**Maximum shift of a host atom, defect formation energy and maximum gap near the Fermi level across point defects in crystals that contain gallium**

Below are maximum shift of a host atom, defect formation energy and maximum gap near the Fermi level of 17 point defects in crystals that contain gallium. The values come from r2SCAN+D3(BJ) calculations run in the unnamed plane-wave code.

```json
[
  {"crystal": "GaIn3N4", "crystal structure": "R3m", "defect": "N vacancy (site 1 of 4), cell of 31 atoms", "max. shift of a host atom (Å)": 0.1, "defect formation energy (eV)": 1.75, "max. gap near the Fermi level (eV)": 0.94},
  {"crystal": "GaInSeS", "crystal structure": "P-6m2", "defect": "S vacancy, cell of 31 atoms", "max. shift of a host atom (Å)": 0.2, "defect formation energy (eV)": 2.63, "max. gap near the Fermi level (eV)": 0.57},
  {"crystal": "Al2GaN3", "crystal structure": "Cmc2_1", "defect": "Ga-on-Al antisite (site 2 of 2), cell of 48 atoms", "max. shift of a host atom (Å)": 0.1, "defect formation energy (eV)": 1.97, "max. gap near the Fermi level (eV)": 3.92},
  {"crystal": "Ga8Se5S3", "crystal structure": "P3m1", "defect": "Ga interstitial, cell of 49 atoms", "max. shift of a host atom (Å)": 0.3, "defect formation energy (eV)": 2.18, "max. gap near the Fermi level (eV)": 1.35},
  {"crystal": "AlGa2Te3", "crystal structure": "C2/m", "defect": "Te vacancy (next to 3 Ga), cell of 35 atoms", "max. shift of a host atom (Å)": 0.7, "defect formation energy (eV)": 2.77, "max. gap near the Fermi level (eV)": 1.08},
  {"crystal": "AlGaO3", "crystal structure": "R32", "defect": "Al vacancy, cell of 39 atoms", "max. shift of a host atom (Å)": 0.2, "defect formation energy (eV)": 13.15, "max. gap near the Fermi level (eV)": 4.32},
  {"crystal": "Ga3AsN2", "crystal structure": "Cmc2_1", "defect": "Ga interstitial, cell of 37 atoms", "max. shift of a host atom (Å)": 0.6, "defect formation energy (eV)": 5.78, "max. gap near the Fermi level (eV)": 1.12},
  {"crystal": "AlGa7Se5S3", "crystal structure": "P3m1", "defect": "S vacancy (site 2 of 3), cell of 47 atoms", "max. shift of a host atom (Å)": 0.3, "defect formation energy (eV)": 3.71, "max. gap near the Fermi level (eV)": 0.63},
  {"crystal": "Ga3InTe2Se2", "crystal structure": "P3m1", "defect": "In-on-Ga antisite (next to 1 Ga and 3 Te), cell of 32 atoms", "max. shift of a host atom (Å)": 0.2, "defect formation energy (eV)": 0.23, "max. gap near the Fermi level (eV)": 0.54},
  {"crystal": "GaIn3Te2Se2", "crystal structure": "P3m1", "defect": "Ga interstitial, cell of 33 atoms", "max. shift of a host atom (Å)": 0.2, "defect formation energy (eV)": 1.47, "max. gap near the Fermi level (eV)": 0.87},
  {"crystal": "YAl6GaIn4N12", "crystal structure": "P1", "defect": "Ga-on-In antisite (site 1 of 4), cell of 24 atoms", "max. shift of a host atom (Å)": 0.2, "defect formation energy (eV)": -0.91, "max. gap near the Fermi level (eV)": 2.22},
  {"crystal": "Ga3InSe2S2", "crystal structure": "P3m1", "defect": "Se vacancy (site 2 of 2), cell of 31 atoms", "max. shift of a host atom (Å)": 0.2, "defect formation energy (eV)": 3.30, "max. gap near the Fermi level (eV)": 0.60},
  {"crystal": "Ga4PN3", "crystal structure": "P-43m", "defect": "P vacancy, cell of 63 atoms", "max. shift of a host atom (Å)": 0.2, "defect formation energy (eV)": 1.97, "max. gap near the Fermi level (eV)": 0.39},
  {"crystal": "LaGaSe2O", "crystal structure": "Pca2_1", "defect": "Li interstitial, cell of 41 atoms", "max. shift of a host atom (Å)": 0.4, "defect formation energy (eV)": -0.31, "max. gap near the Fermi level (eV)": 1.33},
  {"crystal": "Al4GaSbAs4", "crystal structure": "R3m", "defect": "Ga-on-Al antisite (site 3 of 4), cell of 40 atoms", "max. shift of a host atom (Å)": 0.0, "defect formation energy (eV)": 0.34, "max. gap near the Fermi level (eV)": 0.74},
  {"crystal": "GaIn3Se3S", "crystal structure": "P3m1", "defect": "Se-on-S antisite, cell of 32 atoms", "max. shift of a host atom (Å)": 0.0, "defect formation energy (eV)": 0.20, "max. gap near the Fermi level (eV)": 0.92},
  {"crystal": "GaN", "crystal structure": "wurtzite", "defect": "H interstitial, +2% biaxial strain in the (0001) plane, cell of 37 atoms", "max. shift of a host atom (Å)": 0.7, "defect formation energy (eV)": 2.97, "max. gap near the Fermi level (eV)": 2.14}
]
```

In this set, maximum gap near the Fermi level does not follow maximum shift of a host atom in any clear way. The Al vacancy in AlGaO3 has the largest maximum gap near the Fermi level, 4.32 eV. The P vacancy in Ga4PN3 has the smallest, 0.39 eV. Neutral defects only. Each energy assumes atoms are exchanged with the pure elements.